Calculated volume per atom, band gap, density and effective hole mass of crystals of three elements

Below are calculated values of volume per atom, band gap, density and effective hole mass for 7 crystals of three elements. The calculations used PBEsol+U in Quantum ESPRESSO.

| crystal | structure | volume per atom (Å³) | band gap (eV) | density (g/cm³) | hole mass (mₑ) |
|---|---|---|---|---|---|
| HfSiO4 | Cmmm | 10.148 | 1.849 | 7.4 | 1.6 |
| ScAuO2 | R-3m | 13.543 | 1.813 | 8.4 | 0.4 |
| MgTiO3 | R3m | 11.671 | 2.195 | 3.4 | 1.5 |
| SiGeO4 | Cmmm | 8.625 | 3.067 | 5.3 | 1.3 |
| FeRuSe4 | P2/m | 17.254 | 0.639 | 7.6 | 0.5 |
| SnSiO4 | Cmmm | 9.936 | 2.111 | 5.9 | 1.4 |
| LiCrO2 | R-3m | 8.873 | 2.450 | 4.3 | 2.9 |

- In this table, the effective hole mass tends to be smaller where the density is higher.
- HfSiO4 has a higher density than SiGeO4, at 7.4 g/cm³ against 5.3 g/cm³. Yet its effective hole mass is larger, at 1.6 mₑ against 1.3 mₑ.
- The effective hole mass ranges from 0.4 mₑ for ScAuO2 to 2.9 mₑ for LiCrO2.